Calculated electron affinity, minimum direct gap and ionisation energy for films with (100) faces that contain selenium

The table lists electron affinity, minimum direct gap and ionisation energy for 8 films with (100) faces that contain selenium, calculated with PBE in VASP 6.6.1.

```
crystal          crystal structure    film  electron affinity (eV)  minimum direct gap (eV)  ionisation energy (eV)
In2SeS2(100)                    C2  14.8 Å                     5.4                      0.5                     5.9
HgCdSe2(100)                Pmn2_1  11.0 Å                     4.7                      0.9                     5.6
ZnAg2SiSe4(100)                I-4  12.0 Å                     4.5                      1.4                     5.7
CdHg4Se5(100)                I-4m2   4.4 Å                     4.3                      1.2                     5.5
Sc2GeTe3Se(100)               Imm2   8.7 Å                     4.2                      0.6                     4.7
Zn2CdSeS2(100)                Imm2   8.0 Å                     4.0                      1.9                     5.9
Mg5TeSe3S(100)                Imm2   6.4 Å                     3.4                      2.0                     5.4
MgZn2SeS2(100)               I-4m2   4.0 Å                     3.3                      2.7                     5.9
```

The minimum direct gap is largest for MgZn2SeS2(100) (2.7 eV) and smallest for In2SeS2(100) (0.5 eV). A larger minimum direct gap tends to go with a smaller electron affinity, with some exceptions. Compared with Sc2GeTe3Se(100), ZnAg2SiSe4(100) has the larger minimum direct gap (1.4 eV against 0.6 eV), yet its electron affinity of 4.5 eV is larger than the 4.2 eV of Sc2GeTe3Se(100). For the 3 crystals that contain zinc, the minimum direct gap averages 2.0 eV. The remaining crystals average 1.0 eV.